## Computed values for point defects in crystals that contain rhenium: outward shift of the neighbours, defect formation energy, density of states near the Fermi level and maximum shift of a host atom

We look at 9 point defects in crystals that contain rhenium in this table. The columns hold the outward shift of the neighbours, defect formation energy, density of states near the Fermi level and maximum shift of a host atom. Every value was calculated with VASP 6.6.1 using PBE.

| crystal | crystal structure | defect | mean outward shift of neighbours (Å) | defect formation energy (eV) | DOS within 0.4 eV of the Fermi level (states/eV per atom) | max. shift of a host atom (Å) |
|---|---|---|---|---|---|---|
| ReMo | R-3m | Mo vacancy, cell of 31 atoms | -0.033 | 2.2 | 0.99 | 0.059 |
| Re | hcp | Re vacancy, cell of 35 atoms | -0.023 | 3.5 | 0.92 | 0.038 |
| ZrRe2 | P6_3/mmc | Zr vacancy, cell of 35 atoms | -0.042 | 4.3 | 0.88 | 0.179 |
| TiReGe | P-62m | Ge vacancy (6-fold site), cell of 26 atoms | -0.177 | 2.8 | 0.60 | 0.231 |
| Na2Re2AsP | P4mm | Re-on-Na antisite (next to 4 As, 4 Na, 1 P and 4 Re), +3% biaxial strain in the (001) plane, cell of 24 atoms | -0.045 | 2.7 | 0.59 | 0.453 |
| Re2PbO6 | R-3m | O vacancy (site 2 of 3), cell of 26 atoms | 0.034 | 4.7 | 0.46 | 0.815 |
| TaVRe2O8 | Cmmm | Re vacancy, cell of 23 atoms | 0.154 | 1.2 | 0.39 | 0.274 |
| Re3MoTe4S4 | R3m | Mo-on-Te antisite (next to 3 Re), cell of 24 atoms | -0.035 | 3.0 | 0.30 | 0.068 |
| ReWO6 | P4/mmm | O vacancy (next to 1 Re and 1 W), cell of 31 atoms | 0.174 | 3.2 | 0.25 | 0.197 |

Now compare outward shift of the neighbours and defect formation energy. In this table there is no clear relation between them. Which crystal has the highest defect formation energy? It is the O vacancy in Re2PbO6, at 4.7 eV. The lowest belongs to the Re vacancy in TaVRe2O8, at 1.2 eV.